### Table of maximum atomic spin moment, outward shift of the neighbours and maximum shift of a host atom for cobalt vacancies

This table holds 7 cobalt vacancies. Each row gives the maximum atomic spin moment, outward shift of the neighbours and maximum shift of a host atom, calculated with PBE in the unnamed code.

| crystal | crystal structure | defect | max. spin moment of an atom (μB) | mean outward shift of neighbours (Å) | max. shift of a host atom (Å) |
|---|---|---|---|---|---|
| Fe7Co6Ni | P2/m | Co vacancy (site 2 of 3), cell of 27 atoms | 2.85 | -0.1 | 0.110 |
| FeCoNiPt | P4/mmm | Co vacancy, cell of 31 atoms | 2.96 | 0.0 | 0.061 |
| CoRh | WC type | Co vacancy, cell of 35 atoms | 2.00 | 0.0 | 0.043 |
| CoO | R-3m | Co vacancy, cell of 27 atoms | 2.35 | 0.1 | 0.187 |
| CoCl2 | – | Co vacancy, sheet, cell of 35 atoms | 2.58 | 0.1 | 0.150 |
| LiCoF4 | P2_1/c | Co vacancy, cell of 35 atoms | 1.86 | 0.2 | 0.415 |
| MgCoO2 | Pmn2_1 | Co vacancy, cell of 31 atoms | 2.45 | 0.3 | 0.365 |

The maximum shift of a host atom of the Co vacancy in LiCoF4 is 0.415 Å. This is the largest value here. The smallest value belongs to the Co vacancy in CoRh, at 0.043 Å. As a rule, a larger maximum shift of a host atom comes with a larger outward shift of the neighbours. The rule is a tendency, not a law. An exception is the Co vacancy in Fe7Co6Ni against the Co vacancy in CoRh. Its maximum shift of a host atom is larger (0.110 Å against 0.043 Å), yet its outward shift of the neighbours is smaller (-0.1 Å against 0.0 Å).